# Calculated bulk modulus, Young's modulus, mean nearest-neighbour distance and band gap for crystals of four elements

The table below lists the bulk modulus, Young's modulus, mean nearest-neighbour distance and band gap of 9 crystals of four elements. All values were calculated with LDA in CP2K 2026.2.

| crystal | structure | bulk modulus (GPa) | Young's modulus (GPa) | mean nearest-neighbour distance (Å) | band gap (eV) |
|---|---|---|---|---|---|
| In4TeSe2S | P3m1 | 29.6 | 38.32 | 2.648 | 0.17 |
| GeSn2TeSe3 | Cm | 51.0 | 49.11 | 2.766 | 0.00 |
| SnPb3Te3Se | P4/mmm | 51.4 | 78.46 | 3.068 | 0.00 |
| ZrTiPTe2 | R3m | 53.6 | 83.87 | 2.624 | 0.00 |
| Al2InSb2As | Cm | 57.4 | 78.82 | 2.547 | 0.65 |
| ZnHgSeS | R3m | 65.9 | 57.57 | 2.383 | 0.00 |
| Zn2Hg2SeS3 | P3m1 | 68.7 | 60.03 | 2.384 | 0.00 |
| AlGaInP3 | P3m1 | 81.8 | 113.50 | 2.367 | 1.02 |
| SiGeSn2O8 | Immm | 231.8 | 316.54 | 1.844 | 1.74 |

As a rule, crystals with a larger mean nearest-neighbour distance have a lower bulk modulus, though the tendency is not strict. One exception is SnPb3Te3Se. Its mean nearest-neighbour distance is larger than that of In4TeSe2S (3.068 Å against 2.648 Å), yet its bulk modulus is higher (51.4 GPa against 29.6 GPa). Among these crystals the mean nearest-neighbour distance is largest for SnPb3Te3Se and smallest for SiGeSn2O8, with values of 3.068 Å and 1.844 Å.